### Progress table: density of states near the Fermi level and maximum shift of a host atom of point defects in crystals that contain silicon

I have now computed density of states near the Fermi level and maximum shift of a host atom for 10 point defects in crystals that contain silicon with LDA, running VASP, and the results are collected in the following table.

| crystal | crystal structure | defect | DOS within 0.4 eV of the Fermi level (states/eV per atom) | max. shift of a host atom (Å) |
|---|---|---|---|---|
| Co3NiSi8 | Pm-3m | Co vacancy, cell of 23 atoms | 0.26 | 0.029 |
| Hf2Si | I4/mcm | H interstitial, cell of 25 atoms | 0.41 | 0.042 |
| PdPtSi2 | Pmn2_1 | Si vacancy (site 2 of 2), +1.6% biaxial strain in the (001) plane, cell of 31 atoms | 0.24 | 0.117 |
| Mo3Si | Pm-3n | Mo vacancy, cell of 31 atoms | 0.51 | 0.139 |
| CoNi3Si8 | Pmmm | B interstitial, cell of 25 atoms | 0.27 | 0.413 |
| NbSiC2 | P6_3mc | C vacancy (4-fold site), cell of 31 atoms | 0.34 | 0.461 |
| Si3GeSnC3 | P3m1 | Sn-on-Ge antisite, cell of 32 atoms | 0.15 | 0.467 |
| Mg2PtSi | P6_3/mmc | Mg vacancy, cell of 31 atoms | 0.20 | 0.559 |
| Hf3Si3P8 | Imm2 | P vacancy (site 2 of 4), cell of 27 atoms | 0.36 | 1.249 |
| CoSi2 | fluorite | Si interstitial, cell of 49 atoms | 0.26 | 2.037 |

Of the crystals in the table, the Si interstitial in CoSi2 has the largest maximum shift of a host atom (2.037 Å) and the Co vacancy in Co3NiSi8 the smallest maximum shift of a host atom (0.029 Å). I looked for a trend between density of states near the Fermi level and maximum shift of a host atom but found none that is clear in these data.